**Computed band gaps for crystals that contain nitrogen**

Here are the band gaps I calculated for 14 crystals that contain nitrogen, using PBE+D3 as implemented in GPAW. The crystal structures themselves had been relaxed beforehand with PBE+D3(BJ). Unlike the other columns, the mean atomic mass was not calculated but simply taken from the formula.

| crystal | band gap (eV) | mean atomic mass (u) |
|---|---|---|
| B2PN (P3m1) | 0.000 | 17 |
| InB3N4 (Pmm2) | 0.000 | 25 |
| B5Sb3N8 (P3m1) | 0.000 | 33 |
| AlP3N4 (P-6m2) | 0.000 | 22 |
| Al2B4AsN5 (P3m1) | 0.000 | 20 |
| Ga6PN5 (P-6m2) | 0.257 | 43 |
| B6PN5 (P-6m2) | 0.508 | 14 |
| AlBPN (P-6m2) | 0.563 | 21 |
| B2PN (Cmm2) | 0.656 | 17 |
| GaBPN (P-6m2) | 0.705 | 31 |
| SiPbN2 (P3m1) | 0.761 | 66 |
| SiGeN2F2 (Cmmm) | 1.148 | 28 |
| AlB2N3 (Amm2) | 2.269 | 15 |
| AlB3N4 (Imm2) | 2.941 | 14 |

In this set of crystals, knowing the band gap tells you little about the mean atomic mass.